Below are 13 crystals of space group C2/m with their density and Young's modulus, as calculated in UPET with PET-MAD-S 1.6.

```
crystal        density (g/cm³)  Young's modulus (GPa)
CuAu3Sn4                 10.70                  65.59
Zr2Hf3N5                 11.04                 331.01
Zr2TiN3                   6.66                 340.43
Ti2Nb3N5                  7.20                 332.11
Ti2NbAl9                  3.81                 212.24
Cu5AuSn6                  8.75                  75.05
Sc2Al3GaIn2N8             5.93                 351.85
Hf2Ti6CN3                 7.30                 257.83
AlGaTe3                   5.47                  56.26
Nb2AlN3                   7.08                 368.94
NbW2Mo3                  12.81                 242.51
Cs4RbF5                   4.51                  30.01
Sr2Ta2GaIr4              11.55                 105.06
```

In this table the density and the Young's modulus do not seem to be related in any clear way. Crystals that contain aluminium (4 of them) have a mean density of 5.57 g/cm³, compared with 8.95 g/cm³ for the others. Of all crystals in the table, NbW2Mo3 has the highest density (12.81 g/cm³) and Ti2NbAl9 the lowest density (3.81 g/cm³).